We calculated the change in volume per atom and distance to the site's neighbours of 8 point defects in crystals that contain arsenic with PET-OMAD-S, using UPET. The results are collected in the table.

| crystal | crystal structure | defect | change in volume (%) | mean distance to neighbours (Å) |
|---|---|---|---|---|
| In6SbAsP4 | Cm | 12.5% Se | 1.7 | 2.751 |
| AlInAs2 | P-3m1 | 5.56% Sn | 1.7 | 2.960 |
| Ga3AlAs4 | Cm | Cd-doped, cell of 32 atoms | 1.2 | 2.574 |
| TaNbAsP | Cm | 16.7% Si | 0.6 | 2.551 |
| Ta2AsP | Imm2 | 11.1% Si, −1% biaxial strain in the (001) plane | 0.2 | 2.556 |
| GaAlAs2 | Cm | 6.25% Se, −0.8% biaxial strain in the (100) plane | 0.1 | 2.554 |
| Ga4SbAs3 | R3m | 6.25% Si | -0.2 | 2.431 |
| Cu4SbAs | P4mm | P-doped, cell of 24 atoms | -0.9 | 2.555 |

Crystals with a larger distance to the site's neighbours mostly have a larger change in volume per atom as well. One exception is P-doped Cu4SbAs. Its distance to the site's neighbours is larger than that of TaNbAsP with 16.7% Si (2.555 Å against 2.551 Å), and still its change in volume per atom, at -0.9 %, is smaller than that of TaNbAsP with 16.7% Si, at 0.6 %. Cd-doped Ga3AlAs4 and GaAlAs2 with 6.25% Se have nearly the same distance to the site's neighbours (2.574 Å and 2.554 Å) but clearly different change in volume per atom (1.2 % and 0.1 %).